# Values of electron affinity and band gap for films with (11-20) faces that contain nitrogen

Calculations with PBEsol in GPAW 26.7.0 yield the electron affinity and band gap of the 14 films with (11-20) faces that contain nitrogen in the table.

```
crystal              crystal structure                    film  electron affinity (eV)  band gap (eV)
Ga2In2AsPN2(11-20)                   –   7 Å, P at the surface                    4.38           0.18
Ga2In2SbAsN2(11-20)                  –  7 Å, Sb at the surface                    4.11           0.18
ZnSnN2(11-20)                     P3m1                   6.8 Å                    5.09           0.19
GaInAsN(11-20)                       –  7 Å, As at the surface                    4.27           0.20
HgSnN2(11-20)                     P3m1                   5.3 Å                    4.96           0.28
AlBSbN(11-20)                      R3m                   6.8 Å                    4.06           0.33
In3AsPN(11-20)                    P3m1                   6.0 Å                    4.53           0.43
BaHfN2(11-20)                      R3m                   7.3 Å                    2.40           0.58
B3PN2(11-20)                      P3m1                   5.5 Å                    4.22           1.03
MgGeN2(11-20)                     P3m1                   6.4 Å                    4.04           1.06
Ga2PN(11-20)                      P3m1                   7.0 Å                    4.20           1.13
AlBN2(11-20)                         –  7 Å, Al at the surface                    2.88           1.99
Al2B3SbN6(11-20)                     –  8 Å, Sb at the surface                    2.69           2.50
BN(11-20)                     wurtzite                  10.2 Å                    2.66           3.98
```

As a tendency, crystals whose electron affinity is larger have a smaller band gap. The tendency does not hold for In3AsPN(11-20) and Ga2In2SbAsN2(11-20): the electron affinity of In3AsPN(11-20) is larger (4.53 eV against 4.11 eV), but its band gap, 0.43 eV, is larger than that of Ga2In2SbAsN2(11-20), 0.18 eV. Among the crystals, 5 contain boron. Their mean electron affinity is 3.30 eV, that of the others 4.22 eV. Of the crystals listed, ZnSnN2(11-20) has the largest electron affinity, at 5.09 eV, and BaHfN2(11-20) the smallest electron affinity, at 2.40 eV.